### Elastic constant C44, volume per atom and minimum optical phonon frequency in a set of crystals that contain lithium

The table lists the elastic constant C44, volume per atom and minimum optical phonon frequency of 11 crystals that contain lithium, calculated with SevenNet-l3i5 in SevenNet 0.13.0. The mean atomic mass was not calculated with the method above. It follows from the chemical formula.

| crystal | C44 (GPa) | mean atomic mass (u) | volume per atom (Å³) | min. optical phonon at Γ (cm⁻¹) |
|---|---|---|---|---|
| NaLi2F3 (I4/mmm) | 31.8 | 15.6 | 10.30 | 56.07 |
| Li6AsPO8 (P23) | 33.8 | 17.2 | 10.35 | 85.57 |
| NaLiO2 (P3m1) | 18.4 | 15.5 | 10.98 | 47.72 |
| LiScF4 (R-3m) | 36.7 | 21.3 | 11.45 | -140.05 |
| CaLiAlCu (F-43m) | 24.6 | 34.4 | 18.11 | 116.63 |
| Li2TaNbS6 (R-3) | 39.4 | 48.0 | 19.08 | -79.95 |
| Na3LiO2 (R-3m) | 2.2 | 18.0 | 19.10 | -86.28 |
| LiAlFe4Se8 (F-43m) | 17.0 | 63.5 | 19.35 | 42.66 |
| LiTi2SbS6 (R3) | 13.8 | 41.7 | 20.06 | 59.21 |
| Li2NbSbS6 (R3) | 0.7 | 42.1 | 20.15 | 70.04 |
| NaLiSe (half-Heusler) | 9.3 | 36.3 | 22.77 | 180.69 |

Among these crystals, the elastic constant C44 is highest for Li2TaNbS6 (39.4 GPa) and lowest for Li2NbSbS6 (0.7 GPa). Crystals with a higher elastic constant C44 mostly have a smaller volume per atom. Compared with NaLi2F3, Li2TaNbS6 has a higher elastic constant C44 (39.4 GPa against 31.8 GPa) but a larger volume per atom (19.08 Å³ against 10.30 Å³), which runs against the trend. The phonon frequencies are listed in the table, where imaginary frequencies are written as negative numbers. Any such value means the structure is not stable in this form.